Table of band gap, surface energy and density of states near the Fermi level for films with (11-20) faces

The table covers 9 films with (11-20) faces. For each one it lists the band gap, surface energy and density of states near the Fermi level, as calculated in VASP 6.6.1 with PBEsol.

| crystal | crystal structure | film | band gap (eV) | surface energy (J/m²) | DOS within 0.2 eV of the Fermi level (states/eV per atom) |
|---|---|---|---|---|---|
| MoC(11-20) | WC type | 10.1 Å | 0.0 | 3.7 | 0.436 |
| TiTaC(11-20) | P3m1 | 4.6 Å | 0.0 | 3.2 | 0.787 |
| CrNi3(11-20) | P-6m2 | 3.7 Å | 0.0 | 2.8 | 1.639 |
| ZrTiVN3(11-20) | P3m1 | 4.6 Å | 0.0 | 2.7 | 0.706 |
| Ti2NO(11-20) | R-3m | 6.0 Å | 0.0 | 2.6 | 0.819 |
| AlNiCu(11-20) | P3m1 | 6.6 Å | 0.0 | 1.7 | 0.787 |
| AlWN2(11-20) | P3m1 | 7.4 Å | 0.0 | 1.5 | 0.178 |
| GeSnPbC(11-20) | P3m1 | 6.1 Å | 0.0 | 0.1 | 0.520 |
| Cs2GeCS(11-20) | P-6m2 | 7.1 Å | 0.0 | -0.3 | 0.864 |

The highest surface energy in the table belongs to MoC(11-20), at 3.7 J/m², and the lowest to Cs2GeCS(11-20), at -0.3 J/m². In this table there is no clear relation between surface energy and density of states near the Fermi level.